Comparing mean nearest-neighbour distance, maximum atomic spin moment, formation energy and density across crystals of three elements

The table lists the mean nearest-neighbour distance, maximum atomic spin moment, formation energy and density of 6 crystals of three elements. All values were calculated with LDA in Quantum ESPRESSO.

| crystal | structure | mean nearest-neighbour distance (Å) | max. spin moment of an atom (μB) | formation energy (eV/atom) | density (g/cm³) |
|---|---|---|---|---|---|
| In2Fe4Co | R-3m | 2.420 | 2.283 | 0.130 | 9.5 |
| Ni2CuRh | Cmmm | 2.502 | 0.234 | 0.054 | 10.6 |
| CdNiPd2 | Pmm2 | 2.659 | 0.304 | -0.067 | 11.3 |
| CdCoF4 | P4/mmm | 2.162 | 2.564 | -1.970 | 6.2 |
| V2Mn2O7 | C2/m | 1.789 | 3.522 | -2.270 | 4.2 |
| LaFeO3 | cubic perovskite | 2.040 | 2.102 | -2.778 | 7.5 |

In the table, the mean nearest-neighbour distance ranges from 1.789 Å for V2Mn2O7 to 2.659 Å for CdNiPd2. So CdNiPd2 has the largest mean nearest-neighbour distance and V2Mn2O7 the smallest mean nearest-neighbour distance. Crystals with a larger mean nearest-neighbour distance mostly have a higher density as well. This is a trend, not a strict rule. The trend does not hold for CdCoF4 and LaFeO3. CdCoF4 has a mean nearest-neighbour distance of 2.162 Å and LaFeO3 one of 2.040 Å. Still, the density of CdCoF4 is lower: 6.2 g/cm³ against 7.5 g/cm³.